The table below lists the Fermi velocity and net spin moment per atom of 8 crystals that contain tantalum, as calculated with r2SCAN in the unnamed code.

```
crystal	structure	mean Fermi velocity (×10⁵ m/s)	net moment per atom (μB)
TaFeRu2	Heusler	5.0	1.184
ErTaC2	R-3m	1.0	0.739
TaCrC2	P4/mmm	6.0	0.620
Ta2CoRu	P4/mmm	3.7	0.557
TaAlCo2	Heusler	5.0	0.500
TaRuGe2	Heusler	5.2	0.496
TaRu2W	Heusler	3.3	0.467
TaRu2Ge	P4/mmm	3.9	0.187
```

The net spin moment per atom is largest for TaFeRu2, which reaches 1.184 μB, and smallest for TaRu2Ge, which has 0.187 μB. No clear tendency links the net spin moment per atom with the Fermi velocity in this set of crystals.